The 18 crystals of space group R3 in this table are compared by mean nearest-neighbour distance and effective electron mass. The calculations used PBE and were run in VASP. No calculation is involved in the mean atomic mass, which follows from the composition given by the formula.

| crystal | mean atomic mass (u) | mean nearest-neighbour distance (Å) | electron mass (mₑ) |
|---|---|---|---|
| LaTaPb2O6 | 83.0 | 2.1506 | 1.3 |
| ZnPdPb2O6 | 68.2 | 2.0927 | 1.5 |
| La5ScO9 | 58.9 | 2.2752 | 1.2 |
| GaInSn2O6 | 51.8 | 2.0946 | 1.2 |
| Ga3In3WO12 | 48.9 | 1.9695 | 0.3 |
| Y3GaO6 | 43.2 | 2.1162 | 0.5 |
| Al5InAsP5 | 40.0 | 2.4037 | 0.3 |
| ScAl2Ga2In3O12 | 38.7 | 1.9706 | 0.3 |
| Sc2AlGaS6 | 37.9 | 2.4176 | 1.2 |
| Sc2AlGa3In2O12 | 37.4 | 1.9783 | 0.3 |
| YScAlInO6 | 37.2 | 2.0271 | 0.4 |
| ZrTiNi2O6 | 35.2 | 1.9809 | 2.5 |
| Li2ZrTeO6 | 32.9 | 1.9720 | 0.8 |
| Li2NbSbO6 | 32.5 | 1.9771 | 0.7 |
| Al3InO6 | 29.2 | 1.9115 | 0.3 |
| Mg2TiGeO6 | 26.5 | 1.9177 | 1.4 |
| TiSi5C6 | 21.7 | 1.9034 | 0.7 |
| Al5BN6 | 19.1 | 1.7696 | 0.3 |

Sorted by mean atomic mass, the crystals fall roughly into the same order by mean nearest-neighbour distance. A higher mean atomic mass usually comes with a larger mean nearest-neighbour distance. ZnPdPb2O6 and Sc2AlGaS6 run against this tendency. Although the mean atomic mass of ZnPdPb2O6 is higher, 68.2 u as against 37.9 u, its mean nearest-neighbour distance (2.0927 Å) is smaller than that of Sc2AlGaS6 (2.4176 Å). Sc2AlGaS6 has the largest mean nearest-neighbour distance in the table (2.4176 Å). The smallest mean nearest-neighbour distance is found for Al5BN6 (1.7696 Å).